## Table of volume per atom, static permittivity and refractive index for crystals that contain nitrogen

Each of the 8 crystals that contain nitrogen in the table was calculated with r2SCAN in the unnamed code, and the rows give the resulting volume per atom, static permittivity and refractive index.

```
crystal      structure  volume per atom (Å³)  static relative permittivity  long-wavelength refractive index
Si2GeSn3N8          Cm                 10.98                            21                             2.518
GaN           wurtzite                 11.37                            10                             2.329
Si3Sn3N8            Cc                 13.35                            12                             2.218
Si6GeSn5N16         P1                 12.99                            11                             2.188
ZrSi3Ge2N8          Cc                 12.13                             9                             2.179
Si3GeSn2N8          Cc                 12.66                            10                             2.164
HfSi3Ge2N8          Cc                 12.07                             9                             2.153
Si3Ge2SnN8          Cc                 12.00                             9                             2.124
```

The volume per atom and the refractive index show no clear relation in this table. No crystal here exceeds Si3Sn3N8 in volume per atom, which reaches 13.35 Å³, and none falls below Si2GeSn3N8, which comes to 10.98 Å³.